Computed maximum zone-centre phonon frequency without LO shift, elastic constant C44 and Young's modulus of selected crystals that contain indium

For 13 crystals that contain indium, maximum zone-centre phonon frequency without LO shift, elastic constant C44 and Young's modulus were computed at the MACE-MPA-0 level using MACE and are summarized in the table.

| crystal | structure | max. phonon at Γ, no LO shift (cm⁻¹) | C44 (GPa) | Young's modulus (GPa) |
|---|---|---|---|---|
| YSc2InN4 | I-4m2 | 491.49 | 131.33 | 303 |
| ScAl2InN4 | I-4 | 659.42 | 108.48 | 177 |
| Ti4AlInO2 | P-6m2 | 377.55 | 91.36 | 182 |
| ScInO3 | P6_3/mmc | 567.31 | 61.71 | 148 |
| InAgPt2 | P4/mmm | 161.01 | 59.78 | 134 |
| YInO3 | R32 | 556.32 | 56.27 | 147 |
| LaIn3 | Cu3Au type | 132.57 | 36.31 | 76 |
| LiInO | P4/mmm | 362.35 | 28.69 | 82 |
| Ga2In3As2P3 | R3m | 334.62 | 24.48 | 72 |
| Na2GaInS4 | I-4 | 326.36 | 20.62 | 33 |
| SrLiIn3P4 | P-43m | 320.61 | 15.58 | 38 |
| InAuS2 | R-3m | 383.99 | 10.22 | 46 |
| In5Ag | P4/mmm | 105.78 | 2.64 | 13 |

The elastic constant C44 of YSc2InN4, 131.33 GPa, is the maximum of the set. The minimum, 2.64 GPa, belongs to In5Ag. The data show a general trend of elastic constant C44 rising with Young's modulus. InAuS2 deviates from this trend: its Young's modulus (46 GPa) exceeds that of Na2GaInS4 (33 GPa), yet its elastic constant C44 (10.22 GPa) is lower than that of Na2GaInS4 (20.62 GPa). The 3 crystals that contain scandium have a mean elastic constant C44 of 100.51 GPa, against 34.59 GPa for the remainder.

It is not established by these calculations that all listed crystals can be synthesised, and some of them exist only as models.